### Calculated maximum zone-centre phonon frequency without LO shift and volume per atom of crystals that contain antimony

For 10 crystals that contain antimony, the maximum zone-centre phonon frequency without LO shift and volume per atom given below were calculated with PET-MAD-S 1.6 using UPET.

```
crystal	structure	max. phonon at Γ, no LO shift (cm⁻¹)	volume per atom (Å³)
InSi2SbO8	I-4m2	1023	10.70
AlIn4SbN6	P3m1	748	15.11
Hf3Sb	P6_3/mmc	164	21.29
ZnAu2Sb2	I4/mmm	157	22.84
SrHfCu2Sb4	P4mm	183	23.02
AlGaSbP3	Imm2	413	23.41
Ga7Sb3P4	Cm	358	23.59
Ga2SbP	P-4m2	325	24.32
Al3BSb4	Amm2	467	26.50
InAlSb2	P3m1	310	32.16
```

Maximum zone-centre phonon frequency without LO shift and volume per atom are not clearly related in these crystals. The largest volume per atom, 32.16 Å³, belongs to InAlSb2, the smallest, 10.70 Å³, to InSi2SbO8.